Point defects in crystals that contain molybdenum and their gap between filled and empty levels and defect formation energy

The table below covers 9 point defects in crystals that contain molybdenum. The gap between filled and empty levels and defect formation energy in it were calculated with PBE+D3(BJ), using GPAW.

```
crystal,crystal structure,defect,gap between filled and empty levels (eV),defect formation energy (eV)
MoS2,R3m,"S vacancy (site 2 of 2), +1.5% biaxial strain in the (0001) plane, cell of 35 atoms",0.19,1.8
WMo3S8,Pmm2,"W-on-Mo antisite (site 3 of 3), cell of 24 atoms",0.75,0.1
WMoTe2S2,P3m1,"Mo vacancy (next to 3 S and 3 Te), cell of 35 atoms",0.00,3.9
WMoSe3S,P3m1,"Se-on-W antisite, cell of 24 atoms",0.00,5.2
WMoO4,P-6m2,"O vacancy (next to 3 W), cell of 23 atoms",0.16,4.7
W3MoSe7S,P3m1,"Se vacancy (site 5 of 7), cell of 35 atoms",0.21,3.0
WMoSe2S2,Cm,"W-on-Mo antisite (next to 5 S and 1 Se), cell of 24 atoms",0.72,0.2
WMo3Se4S4,P3m1,"Se-on-Mo antisite (next to 6 S), cell of 36 atoms",0.00,5.5
WMoSeS3,P3m1,"Se-on-S antisite (site 2 of 3), cell of 24 atoms",0.70,0.5
```

A crystal with a larger gap between filled and empty levels here usually has a lower defect formation energy, though it isn't a strict rule. Not every crystal fits, though. The O vacancy in WMoO4 has a gap between filled and empty levels of 0.16 eV against 0.00 eV for the Mo vacancy in WMoTe2S2, but its defect formation energy, at 4.7 eV, is higher than the 3.9 eV of the Mo vacancy in WMoTe2S2.